## Elastic constant C33, band gap, elastic constant C11 and Young's modulus of crystals of space group P-6m2 that contain sulfur

For 10 crystals of space group P-6m2 that contain sulfur I have computed the elastic constant C33, band gap, elastic constant C11 and Young's modulus with PBE, using VASP. The results are collected in the table below.

```
crystal    C33 (GPa)  band gap (eV)  C11 (GPa)  Young's modulus (GPa)
TiMoCS         328.4           0.00        309                 224.64
AlGaIn2S6      136.7           0.18        108                  77.17
TaInS2         104.5           0.00        145                  68.58
Sr3Se2S         92.1           2.21         74                  64.31
Al4P2S3        115.8           0.00        154                  57.62
Ba3Se2S         74.2           2.07         59                  50.65
Y2Te2S         120.7           0.77         74                  43.29
Al4AsPS3       100.3           0.00        151                  38.75
Ni2SeS         180.8           0.00        163                  36.40
Y2MgS4         119.3           1.84         60                  23.18
```

I find that band gap and elastic constant C11 tend to move in opposite directions: where the band gap is larger, the elastic constant C11 is usually lower. I note an exception in Sr3Se2S and Y2MgS4. Although Sr3Se2S has a larger band gap (2.21 eV) than Y2MgS4 (1.84 eV), its elastic constant C11 of 74 GPa is higher than the 60 GPa found for Y2MgS4.